The table below lists the volume per atom and Fermi velocity of 12 crystals of two elements, as calculated with PBEsol in GPAW 26.7.0.

```
crystal	volume per atom (Å³)	mean Fermi velocity (×10⁵ m/s)
LuH2 (fluorite)	10.15	7.243
MnCo (R-3m)	10.17	3.227
CrNi2 (Immm)	10.52	2.822
SnH2 (I4/mmm)	12.05	10.509
Ir3Mo (Cu3Au type)	14.22	4.673
TaV (Cmmm)	15.57	3.985
Al3Sn (I4/mmm)	19.04	13.249
Ge3Sn (Fm-3m)	20.32	12.181
AuSn (P2_1/m)	21.52	9.812
PtSe (zinc blende)	22.17	6.522
LuS (zinc blende)	25.53	6.180
CsSi (Cmcm)	36.39	3.249
```

Among these crystals, CsSi has the largest volume per atom and LuH2 the smallest. No consistent connection between the volume per atom and the Fermi velocity can be discerned in these data.